**Table of density and volume per atom for crystals of space group Cmmm that contain tungsten**

Below are the density and volume per atom of 9 crystals of space group Cmmm that contain tungsten. The calculations used PW91 as implemented in VASP.

\begin{tabular}{lrr}
\hline
crystal & density (g/cm³) & volume per atom (Å³) \\
\hline
TaW5 & 18.4 & 16.52 \\
W5Mo & 17.4 & 16.19 \\
NbW5 & 17.0 & 16.49 \\
TaNb3W4 & 14.5 & 17.08 \\
NbW & 13.5 & 17.04 \\
TiW & 11.9 & 16.12 \\
AlW & 11.3 & 15.44 \\
NbAl6W & 5.8 & 15.59 \\
W2MoO9 & 5.5 & 15.36 \\
\hline
\end{tabular}

The volume per atom and the density tend to rise together: a larger volume per atom usually comes with a higher density. NbW and W5Mo run counter to this tendency. The volume per atom of NbW (17.04 Å³) exceeds that of W5Mo (16.19 Å³), whereas the density of NbW (13.5 g/cm³) is lower than that of W5Mo (17.4 g/cm³). The same happens with TaNb3W4 and TaW5: TaNb3W4 has the larger volume per atom, 17.08 Å³ versus 16.52 Å³, while its density, 14.5 g/cm³, is lower than that of TaW5, 18.4 g/cm³. The relation used here is density = 1.6605 × mean atomic mass / volume per atom, with mass in u, volume in Å³ and density in g/cm³. TaW5 has the highest density in the table, 18.4 g/cm³, and W2MoO9 has the lowest density, 5.5 g/cm³.